## Calculated Fermi velocities of crystals that contain aluminium

This table holds the Fermi velocities for 14 crystals that contain aluminium. None of it is measured: the numbers were computed with revPBE, using FLEUR MaX-R8.1. Keep in mind that the geometries were taken from a PBEsol relaxation done beforehand. No calculation is needed for the mean atomic mass: it follows from the chemical formula.

| crystal | structure | mean Fermi velocity (×10⁵ m/s) | mean atomic mass (u) |
|---|---|---|---|
| AlPt3 | Cu3Au type | 3.88 | 153.1 |
| MnAlFePt | F-43m | 1.54 | 83.2 |
| VAlGe2 | R3m | 2.28 | 55.8 |
| AlAg | Cmmm | 10.23 | 67.4 |
| AlNi | WC type | 6.19 | 42.8 |
| Al2RhRu | P4/mmm | 5.84 | 64.5 |
| Al2RhOs | Heusler | 8.29 | 86.8 |
| TiTaAl2 | I4/mmm | 4.32 | 70.7 |
| Al3Ag | Cu3Au type | 12.93 | 47.2 |
| AlNiCu | I4mm | 6.57 | 49.7 |
| MnAlFeAu | F-43m | 4.89 | 83.7 |
| TaAl3 | I4/mmm | 3.50 | 65.5 |
| AlNi3 | Cu3Au type | 2.31 | 50.8 |
| TaAl2Ru | I4/mmm | 4.37 | 84.0 |

The Fermi velocity ranges from 1.54 ×10⁵ m/s for MnAlFePt up to 12.93 ×10⁵ m/s for Al3Ag. Do not look for a trend between the mean atomic mass and the Fermi velocity here, because the table does not show one.